**Lattice parameter a, elastic constant C11 and elastic constant C13 across a set of crystals of space group P4mm that contain phosphorus**

This table collects calculated values for 9 crystals of space group P4mm that contain phosphorus. The properties shown are lattice parameter a, elastic constant C11 and elastic constant C13, and every value comes from PET-MAD-S 1.6 calculations in UPET.

```
crystal	a (Å)	C11 (GPa)	C13 (GPa)
Cs2Mg2SbP	4.7222	52.90	12.8
Li2PbBiP	3.7790	65.88	21.6
CsTi2PC	4.0149	101.24	13.4
K2Mg2SbP	4.6165	69.00	15.0
Li2PbSbP	3.8495	62.19	26.9
K2Na2PBr	4.9927	39.91	12.6
Zr2Ge2PBr	3.7121	164.10	68.9
Rb2Mg2SbP	4.6848	63.19	13.3
Na2Mg2SbP	4.4607	76.99	8.5
```

Comparing any two crystals in the table, the one with the larger lattice parameter a will usually have the lower elastic constant C13. This is a general pattern rather than a rule without exceptions. We can see an exception when we compare Cs2Mg2SbP with Na2Mg2SbP. Cs2Mg2SbP has the larger lattice parameter a (4.7222 Å against 4.4607 Å), and yet its elastic constant C13 of 12.8 GPa is higher than the 8.5 GPa of Na2Mg2SbP. Among these crystals, the lattice parameter a is largest for K2Na2PBr, where it reaches 4.9927 Å. It is smallest for Zr2Ge2PBr, at 3.7121 Å. On average, the lattice parameter a is 4.6211 Å for the 4 crystals that contain magnesium and 4.0696 Å for all the others. One point to remember is that some of these crystals exist only on paper. Calculations of this kind do not show whether they can all be made.